# Computed net spin moment per atom, mean nearest-neighbour distance, work function and surface energy for films that contain oxygen

Below are 10 films that contain oxygen. The net spin moment per atom, mean nearest-neighbour distance, work function and surface energy shown for them are PBE results from the unnamed code.

```
crystal,crystal structure,film,net moment per atom (μB),mean nearest-neighbour distance (Å),work function (eV),surface energy (J/m²)
Sr2NiMoO6(100),I4/m,8.4 Å,0.1,1.990,4.9,0.891
TiAlO3(11-20),R-3,7.4 Å,0.1,1.859,3.6,1.350
YTiO3(100),Pnma,8.6 Å,0.2,2.016,3.2,1.095
FeCuSeO(11-20),P3m1,7.0 Å,1.0,2.039,5.2,0.045
SrEuO2(110),P4/mmm,5.1 Å,1.7,2.389,2.1,0.426
TiTaO4(110),I4_1md,4.8 Å,0.2,1.895,4.1,0.944
VO2(100),P4_2/mnm,11.5 Å,0.3,1.854,5.8,0.433
EuGdO2(11-20),R3m,3.8 Å,3.6,2.241,2.7,0.467
LiLaVO4(100),P4/nmm,5.7 Å,0.1,1.977,2.7,0.800
Nd2CuO4(100),I4/mmm,3.9 Å,0.9,2.095,4.1,0.891
```

The net spin moment per atom and the mean nearest-neighbour distance tend to move together. A larger net spin moment per atom usually comes with a larger mean nearest-neighbour distance. There can be exceptions. Not every pair follows this. For VO2(100), the net spin moment per atom is 0.3 μB, above the 0.1 μB of Sr2NiMoO6(100). But the mean nearest-neighbour distance of VO2(100) is 1.854 Å, which is smaller than the 1.990 Å of Sr2NiMoO6(100).